## Table of change in volume per atom and substitution energy: arsenic-doped crystals

The table lists the change in volume per atom and substitution energy of 8 arsenic-doped crystals, calculated with SevenNet-0+D3(BJ) in SevenNet.

```
crystal   crystal structure                                                                 defect  change in volume (%)  substitution energy (eV)
SbTe                  P-3m1                                             As-doped, cell of 48 atoms                -0.688                     0.309
WMoTe2S2               P3m1                                             As-doped, cell of 36 atoms                -0.649                     0.016
Sb4Te5Se                R3m                                             As-doped, cell of 40 atoms                -0.460                     0.657
Te                       C2  As-doped, +1.5% biaxial strain in the (11-20) plane, cell of 24 atoms                -0.413                     0.198
ZrSnS4                 P2/m                                             As-doped, cell of 24 atoms                 0.048                     1.761
MoTeSe                P-6m2                                             As-doped, cell of 24 atoms                 0.193                     0.806
HfNb3O6                 R-3                                             As-doped, cell of 40 atoms                 2.304                     5.806
Y2O3                  P-3m1     As-doped, +1% biaxial strain in the (0001) plane, cell of 30 atoms                 4.651                     5.996
```

Crystals with a larger change in volume per atom mostly have a higher substitution energy as well. The trend fails for As-doped WMoTe2S2 against As-doped SbTe. With the larger change in volume per atom (-0.649 % against -0.688 %), As-doped WMoTe2S2 has the lower substitution energy (0.016 eV against 0.309 eV). The change in volume per atom is largest for As-doped Y2O3, at 4.651 %, and smallest for As-doped SbTe, at -0.688 %.

Defects are neutral, and the pure elements serve as the source and sink of atoms.